**Volume per atom and band gap for a set of crystals that contain oxygen**

Here we compare 8 crystals that contain oxygen. For each one the table gives the volume per atom and band gap. The values come from PBE calculations in CP2K.

```
crystal,structure,volume per atom (Å³),band gap (eV)
GaBiO3,I4/mcm,12.2,1.122
LiNiAsO4,I-4,13.2,0.000
AuAsP2O7,C2,13.5,2.006
W3MoO12,P4/mmm,13.8,0.153
BaSrZrTiO6,Pmm2,14.1,2.348
Lu2InSbO6,R3,14.3,2.304
HfPbSO2,Pmm2,17.6,1.451
Sr2Br2O,Cmmm,27.6,3.179
```

At the top of the band gap scale stands Sr2Br2O, with 3.179 eV. At the bottom stands LiNiAsO4, with 0.000 eV. The table shows a trend. The band gap is usually larger in crystals whose volume per atom is larger. An exception is HfPbSO2 against BaSrZrTiO6: HfPbSO2 has the larger volume per atom of the two (17.6 Å³ against 14.1 Å³), yet its band gap of 1.451 eV is smaller than that of BaSrZrTiO6 (2.348 eV).